Calculated formation energy and lattice parameter a of crystals of space group Pnma that contain boron

This table covers 13 crystals of space group Pnma that contain boron. The formation energy and lattice parameter a shown for each were computed with MACE-MPA-0, and the runs were done in MACE 0.3.16.

| crystal | formation energy (eV/atom) | a (Å) |
|---|---|---|
| GaSnBO4 | -2.0757 | 7.42 |
| GaPbBO4 | -2.0678 | 7.34 |
| BaGaBO4 | -2.5548 | 6.59 |
| SrGaBO4 | -2.5987 | 6.24 |
| TaNiB2 | -0.6465 | 6.03 |
| CrB | -0.5266 | 5.51 |
| Co2PdB | -0.1303 | 5.51 |
| MnCo2B | -0.2434 | 5.40 |
| MnB | -0.5505 | 5.32 |
| FeCo2B | -0.2225 | 5.29 |
| Co2NiB | -0.1920 | 5.22 |
| CoB | -0.3553 | 5.11 |
| FeB2 | -0.2413 | 4.82 |

The lattice parameter a and the formation energy tend to move in opposite directions, so a larger lattice parameter a usually comes with a lower formation energy. One exception is Co2PdB, with a lattice parameter a of 5.51 Å and a formation energy of -0.1303 eV/atom, compared with CoB, with a lattice parameter a of 5.11 Å and a formation energy of -0.3553 eV/atom. Its lattice parameter a is larger, but its formation energy is higher. The lattice parameter a spans from 4.82 Å for FeB2 to 7.42 Å for GaSnBO4.